The band gaps of crystals of space group P3m1 from calculation

Here we turn to 10 crystals of space group P3m1. Their band gaps, as listed in the table, come from calculations with HSE06 performed in VASP. Geometries were taken from an earlier relaxation with PBEsol. Only the mean atomic mass is independent of the calculations. It is obtained from the formula of each crystal.

| crystal | mean atomic mass (u) | band gap (eV) |
|---|---|---|
| ScAl2N3 | 23 | 4.200 |
| ZnSiCS | 34 | 2.350 |
| Ti2Si3C5 | 24 | 1.986 |
| Al2InAs3 | 66 | 1.688 |
| MgHgTe2 | 120 | 0.989 |
| SrZnCdAs2 | 83 | 0.961 |
| Al2PN | 25 | 0.208 |
| TaNbCrN3 | 61 | 0.000 |
| InAuSb2 | 139 | 0.000 |
| AlInBi2 | 140 | 0.000 |

Broadly speaking, band gap and mean atomic mass move in opposite directions: the crystals whose band gap is larger mostly show a lower mean atomic mass. A comparison of Al2InAs3 with Al2PN runs the other way. With 1.688 eV against 0.208 eV, the band gap of Al2InAs3 is larger, while its mean atomic mass, 66 u against 25 u, is higher. A further exception is provided by MgHgTe2 and TaNbCrN3. Although MgHgTe2 has the larger band gap (0.989 eV against 0.000 eV), its mean atomic mass is higher than that of TaNbCrN3 (120 u against 61 u).